# Band gap and electron affinity of films that contain nitrogen

The table below lists the band gap and electron affinity of 11 films that contain nitrogen, calculated with PW91 in SIESTA. The structures used here come from an earlier relaxation with PBE, a different method.

```json
[
  {"crystal": "Sc3AlN4(11-20)", "crystal structure": "R-3m", "film": "7.8 Å", "band gap (eV)": 0.242, "electron affinity (eV)": 2.913},
  {"crystal": "Sc3Al2BN6(11-20)", "crystal structure": "–", "film": "9 Å, B at the surface", "band gap (eV)": 0.789, "electron affinity (eV)": 2.720},
  {"crystal": "AlBN2(11-20)", "crystal structure": "P3m1", "film": "7.2 Å", "band gap (eV)": 2.472, "electron affinity (eV)": 2.508},
  {"crystal": "Ta3N5(001)", "crystal structure": "Cmcm", "film": "10.3 Å", "band gap (eV)": 1.147, "electron affinity (eV)": 3.571},
  {"crystal": "GaInN2(11-20)", "crystal structure": "R3m", "film": "8.5 Å", "band gap (eV)": 0.617, "electron affinity (eV)": 4.517},
  {"crystal": "Ga2InN3(100)", "crystal structure": "Cmc2_1", "film": "10.0 Å", "band gap (eV)": 1.222, "electron affinity (eV)": 4.823},
  {"crystal": "ScAlInN3(11-20)", "crystal structure": "P3m1", "film": "6.3 Å", "band gap (eV)": 0.174, "electron affinity (eV)": 4.188},
  {"crystal": "Al2PN(11-20)", "crystal structure": "P3m1", "film": "5.2 Å", "band gap (eV)": 1.412, "electron affinity (eV)": 3.862},
  {"crystal": "YScInN3(010)", "crystal structure": "Imm2", "film": "9.5 Å", "band gap (eV)": 1.244, "electron affinity (eV)": 2.493},
  {"crystal": "ScN(001)", "crystal structure": "rock salt", "film": "6.8 Å", "band gap (eV)": 0.176, "electron affinity (eV)": 3.088},
  {"crystal": "ZnSiN2(11-20)", "crystal structure": "R3m", "film": "7.7 Å", "band gap (eV)": 1.264, "electron affinity (eV)": 4.158}
]
```

In this table, electron affinity and band gap show no clear relation. Take the 5 crystals that contain scandium. Their mean electron affinity is 3.080 eV, against 3.907 eV for the others.